Calculated values, PBE+SOC in the unnamed plane-wave code: formation energy and Fermi velocity for 11 crystals of two elements, one row per crystal.

```
crystal  structure  formation energy (eV/atom)  mean Fermi velocity (×10⁵ m/s)
SiGe         I-4m2                        0.32                          13.132
GaGe         I-4m2                        0.14                          10.871
HfN      rock salt                       -1.65                          10.505
TaMo          Cmmm                       -0.10                           6.408
TaRe          Cmmm                       -0.19                           6.224
TaW           Cmmm                       -0.06                           5.932
MoN      rock salt                        0.00                           5.843
TaGe         I-4m2                        0.29                           5.526
TaNb          Cmmm                        0.00                           5.069
BaCu     CsCl type                        0.06                           5.058
TiGe         I-4m2                       -0.30                           3.551
```

Sorting by the Fermi velocity does not bring the formation energy into any recognisable order. The formation energy of SiGe, 0.32 eV/atom, is the highest formation energy here, while that of HfN, -1.65 eV/atom, is the lowest formation energy.